**Table of maximum atomic spin moment and mean nearest-neighbour distance for films with (110) faces**

The maximum atomic spin moment and mean nearest-neighbour distance shown for these 13 films with (110) faces come from PBEsol calculations run in the unnamed code.

```
crystal,crystal structure,film,max. spin moment of an atom (μB),mean nearest-neighbour distance (Å)
Ni5Pd3Pt2(110),–,"9 Å, Pt at the surface",0.838,2.5580
MnRhSb(110),half-Heusler,10.6 Å,3.852,2.5533
NiPd(110),P4/mmm,9.4 Å,0.896,2.5389
TiMnRhGe(110),F-43m,6.3 Å,2.858,2.5034
FeNi(110),P4/mmm,14.0 Å,2.887,2.4481
Ni3Pd(110),Pmmm,6.2 Å,0.838,2.4395
FeCo2Ni3(110),P4mm,5.2 Å,2.900,2.4144
Ni(110),fcc,18.4 Å,0.788,2.4135
Mn5Al3Co10Sn2(110),–,"10 Å, Sn at the surface",2.812,2.4096
Al6Co5Ni4Cu5(110),–,"10 Å, Ni at the surface",1.451,2.3972
Fe5Co2Ni3(110),P2/m,6.4 Å,2.855,2.3777
Ba2FeBiO6(110),Fm-3m,11.7 Å,2.343,2.0519
VO2(110),rutile,6.4 Å,0.837,1.8002
```

Across these crystals, the mean nearest-neighbour distance gives no clear guide to the maximum atomic spin moment.